The table below lists the mean nearest-neighbour distance and band gap of 6 films with (010) faces that contain oxygen, all calculated with revPBE in SIESTA.

```
crystal,crystal structure,film,mean nearest-neighbour distance (Å),band gap (eV)
TiSnO4(010),–,"10 Å, O at the surface",1.99,1.36
TiO2(010),Pnma,5.6 Å,1.83,3.35
Ti3Sn3S2O10(010),–,"10 Å, S at the surface",2.06,0.00
TcO2(010),P2_1/c,9.5 Å,1.95,0.00
Ta2O5(010),Pmmn,6.6 Å,1.94,1.79
Ti3Sn3Se2O10(010),–,"10 Å, Se at the surface",2.07,0.00
```

The mean nearest-neighbour distance is largest for Ti3Sn3Se2O10(010), at 2.07 Å, and smallest for TiO2(010), at 1.83 Å. On the whole, a larger band gap goes along with a smaller mean nearest-neighbour distance in this set. This does not hold for TiSnO4(010) and TcO2(010): the band gap of TiSnO4(010) is larger (1.36 eV compared with 0.00 eV), but its mean nearest-neighbour distance is larger, 1.99 Å against 1.95 Å.